Here we collect formation energy and band gap of 14 crystals of space group Amm2 that contain oxygen, each value calculated with PBEsol using Quantum ESPRESSO 7.5.

```
crystal        formation energy (eV/atom)  band gap (eV)
LiCuO4                            -0.2179          0.000
VPb2AsO6                          -1.6161          1.170
RuWO5                             -1.6168          0.000
MgCuO2                            -1.6198          0.000
NbInPb2O6                         -1.8174          2.833
Li2NbSbO6                         -1.9404          1.507
LiTiWO5                           -2.4920          0.000
LiNbO3                            -2.5393          2.432
Ti2SO3                            -2.5650          0.000
KNbO3                             -2.6081          1.946
SrCaLi4Nb4O14                     -2.7675          2.018
KTi2AlO6                          -2.8078          3.056
Zr2HfTiO8                         -3.3975          2.799
Sr2ZrHfO6                         -3.3985          3.624
```

LiNbO3 and Ti2SO3 have nearly the same formation energy (-2.5393 eV/atom and -2.5650 eV/atom), but their band gap differs clearly: 2.432 eV against 0.000 eV. The table shows the band gap mostly running against the formation energy: higher formation energy, smaller band gap. Compare NbInPb2O6 with Ti2SO3: the formation energy of NbInPb2O6 is higher (-1.8174 eV/atom against -2.5650 eV/atom), and still its band gap is larger, at 2.833 eV against 0.000 eV.